The following table gives the calculated band gaps of 7 crystals that contain phosphorus. The calculations were carried out with G0W0@PBE in VASP. The geometries had been obtained in advance by relaxation with PBEsol. The mean atomic mass is included for comparison. It is obtained from the formula rather than from the calculations.

```json
[
  {"crystal": "CsSbP2O8", "structure": "P-3", "mean atomic mass (u)": 37, "band gap (eV)": 5.995},
  {"crystal": "GaAlP2", "structure": "Pmn2_1", "mean atomic mass (u)": 40, "band gap (eV)": 2.178},
  {"crystal": "AlGa2P3", "structure": "I-4m2", "mean atomic mass (u)": 43, "band gap (eV)": 2.199},
  {"crystal": "Al2GaInP4", "structure": "Pm", "mean atomic mass (u)": 45, "band gap (eV)": 2.053},
  {"crystal": "AlGa3AsP3", "structure": "P3m1", "mean atomic mass (u)": 50, "band gap (eV)": 1.701},
  {"crystal": "AlGaIn2P4", "structure": "Cm", "mean atomic mass (u)": 56, "band gap (eV)": 2.022},
  {"crystal": "In4AsP3", "structure": "Cm", "mean atomic mass (u)": 78, "band gap (eV)": 0.884}
]
```

The values of the band gap extend from 0.884 eV, obtained for In4AsP3, up to 5.995 eV, obtained for CsSbP2O8. The band gap tends to be smaller where the mean atomic mass is higher. Comparison of AlGa2P3 with GaAlP2 shows a departure from this pattern. The mean atomic mass of AlGa2P3 is higher (43 u compared with 40 u), whereas its band gap is larger (2.199 eV compared with 2.178 eV). Of the crystals listed, 3 contain indium. Their mean band gap is 1.653 eV, against 3.018 eV for the others.